The elastic constant C44, elastic constant C33, maximum zone-centre phonon frequency without LO shift and elastic constant C12 of the 11 crystals of two elements in the following table are calculated values, obtained with LDA as implemented in CP2K.

```
crystal	C44 (GPa)	C33 (GPa)	max. phonon at Γ, no LO shift (cm⁻¹)	C12 (GPa)
SiC (wurtzite)	161.21	577.29	846.9	109
Sn3P4 (P6_3/m)	14.42	84.32	379.2	38
SiGe3 (P-4m2)	71.24	137.81	404.3	23
Ni2Sn (P6_3/mmc)	32.72	331.56	268.7	218
Ge4Sn (I-4m2)	54.25	108.98	277.7	23
SnSe2 (CdI2 type)	11.59	30.49	244.8	33
MoS2 (P6_3/mmc)	22.57	70.79	478.1	64
InSe (R3m)	10.33	33.89	229.8	24
AlN (wurtzite)	119.32	368.75	737.1	133
VSe2 (CdI2 type)	19.80	43.05	364.9	35
Si3Ge (P3m1)	49.89	213.57	500.3	51
```

- There is a general tendency for the elastic constant C44 to be higher in crystals whose maximum zone-centre phonon frequency without LO shift is higher.
- The tendency does not hold for every pair. Sn3P4 has the higher maximum zone-centre phonon frequency without LO shift (379.2 cm⁻¹ against 268.7 cm⁻¹ for Ni2Sn), yet its elastic constant C44 of 14.42 GPa is lower than that of Ni2Sn, at 32.72 GPa.
- Of all the crystals in the table, SiC shows the highest maximum zone-centre phonon frequency without LO shift (846.9 cm⁻¹) and InSe the lowest (229.8 cm⁻¹).
- The 4 crystals that contain tin have a mean maximum zone-centre phonon frequency without LO shift of 292.6 cm⁻¹, while the remaining ones average 508.8 cm⁻¹.